Calculations with rev-vdW-DF2 in CP2K 2026.2 were carried out for 18 crystals that contain tellurium, and the resulting longitudinal speed of sound, Young's modulus and density are collected in the table. The mean atomic mass in the table is not a result of the calculations but follows directly from the formula.

| crystal | structure | longitudinal speed of sound (km/s) | mean atomic mass (u) | Young's modulus (GPa) | density (g/cm³) |
|---|---|---|---|---|---|
| Rb2Te | antifluorite | 2.5 | 100 | 15 | 3.20 |
| CaTe | rock salt | 4.1 | 84 | 63 | 4.33 |
| BaTe | rock salt | 3.3 | 132 | 44 | 5.05 |
| ZnTe | zinc blende | 3.7 | 96 | 54 | 5.43 |
| CdTe | zinc blende | 3.1 | 120 | 33 | 5.51 |
| GeSnTeSe | R3m | 3.4 | 99 | 54 | 5.72 |
| Ge2TeSe | P4/mmm | 4.3 | 88 | 95 | 5.75 |
| B2Te5 | I4/m | 3.3 | 94 | 59 | 5.79 |
| Sn2TeSe | P4/mmm | 3.6 | 111 | 65 | 5.92 |
| Sn5Te4Se | I4/mmm | 3.6 | 118 | 68 | 6.03 |
| HfSnTe2S2 | Imma | 3.0 | 103 | 44 | 6.07 |
| Cd2TeSe | P4/mmm | 3.6 | 108 | 64 | 6.85 |
| Cd5Te4Se | I4/mmm | 3.4 | 115 | 59 | 6.88 |
| Pb4TeS3 | Pm-3m | 3.4 | 132 | 69 | 7.27 |
| Hg2TeSe | R3m | 2.7 | 152 | 29 | 7.47 |
| Pb4Te3S | Pm-3m | 3.2 | 155 | 62 | 7.56 |
| Pb2TeSe | P4/mmm | 3.1 | 155 | 62 | 7.73 |
| Hg5Te4Se | I4/mmm | 2.8 | 159 | 51 | 9.35 |

Where a crystal has a higher Young's modulus than another, its longitudinal speed of sound is in most cases higher as well. A counterexample is given by Pb4TeS3 and ZnTe. Although Pb4TeS3 has the higher Young's modulus (69 GPa against 54 GPa), a lower longitudinal speed of sound is obtained for it (3.4 km/s against 3.7 km/s). Likewise, for Pb4Te3S and GeSnTeSe the Young's modulus is higher for Pb4Te3S (62 GPa against 54 GPa), while the longitudinal speed of sound of Pb4Te3S is lower (3.2 km/s against 3.4 km/s). A pair with nearly identical Young's modulus is CaTe and Pb4Te3S, at 63 GPa and 62 GPa. Their values of longitudinal speed of sound, 4.1 km/s and 3.2 km/s, are quite different.